Each row gives one of 9 crystals that contain oxygen, with the minimum direct gap and effective electron mass calculated with PBE in ABINIT.

| crystal | structure | minimum direct gap (eV) | electron mass (mₑ) |
|---|---|---|---|
| Si2P2O | Cmc2_1 | 1.742 | 0.47 |
| MgHfO3 | P4mm | 2.420 | 0.41 |
| Li8GePbO8 | Amm2 | 1.930 | 0.65 |
| WSnO5 | Pmc2_1 | 2.119 | 0.76 |
| YTaO4 | P2_1/c | 3.909 | 1.47 |
| ZrTi3O8 | P-4m2 | 2.215 | 0.70 |
| ZrO2 | fluorite | 3.716 | 0.83 |
| BaCaSn2O6 | P4/mmm | 1.488 | 0.16 |
| Ba2ZrSnO6 | P4/mmm | 2.178 | 0.30 |

The minimum direct gap ranges from 1.488 eV for BaCaSn2O6 to 3.909 eV for YTaO4. The minimum direct gap and the effective electron mass mostly rise together across the table.

MgHfO3 runs against this: its minimum direct gap is larger than that of WSnO5 (2.420 eV against 2.119 eV), yet its effective electron mass is smaller (0.41 mₑ against 0.76 mₑ). Crystals that contain tin, 3 in number, average 1.928 eV in minimum direct gap. The remaining ones average 2.655 eV.

Some of these crystals exist only on paper, and calculations of this kind do not show which of them can be made.